For 13 crystals that contain copper, the Fermi velocity and net spin moment per atom were calculated with revPBE. The program used was SIESTA. The table below shows the results. The crystal structures were relaxed beforehand with a different method, PBEsol.

| crystal | structure | mean Fermi velocity (×10⁵ m/s) | net moment per atom (μB) |
|---|---|---|---|
| CoCuAgMo | F-43m | 2.01 | 0.24 |
| In2CoCu | P-6m2 | 3.57 | 0.24 |
| CoNi2Cu | P2/m | 2.42 | 0.69 |
| NiCu | CsCl type | 2.17 | 0.11 |
| CoCu2 | I4/mmm | 3.76 | 0.54 |
| NiCu | WC type | 3.46 | 0.09 |
| NiCu | R-3m | 3.57 | 0.10 |
| CoCuPt2 | P2/m | 2.93 | 0.56 |
| CoCuPt2 | Pmmm | 3.53 | 0.66 |
| CoCu2 | CdI2 type | 4.04 | 0.50 |
| Ni3Cu | I4/mmm | 2.21 | 0.40 |
| NiCu | C2/m | 2.43 | 0.10 |
| CoCuAg2 | P2/m | 3.10 | 0.40 |

CoNi2Cu has the largest net spin moment per atom, 0.69 μB. NiCu (WC type) has the smallest, 0.09 μB. For these crystals, the net spin moment per atom and the Fermi velocity are not related in any obvious way. Averaged over the 8 crystals that contain cobalt, the net spin moment per atom is 0.48 μB. Averaged over the rest, it is 0.16 μB.